Bulk modulus and elastic constant C13: results for crystals that contain gallium

We ran PET-OMAD-S+D3(BJ) calculations in UPET 0.3.1 for 10 crystals that contain gallium. The table shows the resulting bulk modulus and elastic constant C13.

| crystal | bulk modulus (GPa) | C13 (GPa) |
|---|---|---|
| ScAl2GaN4 (P-42m) | 182.97 | 152.79 |
| GaBiSeO6 (P312) | 153.45 | 96.19 |
| Sc6GaN7 (R-3m) | 215.66 | 102.76 |
| GaAlP2 (P-4m2) | 85.91 | 66.67 |
| Ga4SbAs2P (P-42m) | 67.98 | 51.75 |
| GaAlN2 (P-4m2) | 195.42 | 154.95 |
| GaBiTeO6 (P312) | 142.42 | 97.79 |
| Ga6As5P (P3m1) | 72.03 | 31.67 |
| Al4GaInN6 (R3) | 188.47 | 108.85 |
| Ga4InSb5 (I-4m2) | 51.62 | 41.60 |

In most cases, the crystal with the higher bulk modulus also has the higher elastic constant C13. Sc6GaN7 is an exception. Its bulk modulus is higher than that of ScAl2GaN4 (215.66 GPa against 182.97 GPa), but its elastic constant C13 is lower (102.76 GPa against 152.79 GPa). For the 4 crystals that contain nitrogen, the elastic constant C13 averages 129.84 GPa. The remaining crystals average 64.28 GPa. Of all crystals here, GaAlN2 has the highest elastic constant C13 (154.95 GPa) and Ga6As5P the lowest elastic constant C13 (31.67 GPa).